For 10 crystals that contain cadmium I have computed the mean nearest-neighbour distance and effective electron mass with LDA, using CP2K 2026.2. The results are collected in the table below.

\begin{tabular}{lrrr}
\hline
crystal & structure & mean nearest-neighbour distance (Å) & electron mass (mₑ) \\
\hline
MnCdTeSe & R3m & 2.599 & 0.692 \\
MgCd3Se4 & P-43m & 2.585 & 0.079 \\
Cd3Se2S & Imm2 & 2.547 & 0.053 \\
Cd3SeS2 & Imm2 & 2.527 & 0.073 \\
ZnCdSe4 & P2\_1/c & 2.474 & 0.261 \\
ZnCd7S8 & P3m1 & 2.471 & 0.109 \\
Mg2ZnCdSeS3 & Cm & 2.390 & 0.171 \\
Zn2CdHgSe2S2 & P3m1 & 2.385 & 0.062 \\
Cd3SiGe2N6 & C2/m & 2.065 & 0.164 \\
KCdCClO3 & P-6m2 & 1.866 & 0.327 \\
\hline
\end{tabular}

I have looked for a pattern linking effective electron mass and mean nearest-neighbour distance in these data and found none that is clear.

Some of these crystals exist only on paper, and calculations of this kind cannot settle whether all of them can be made.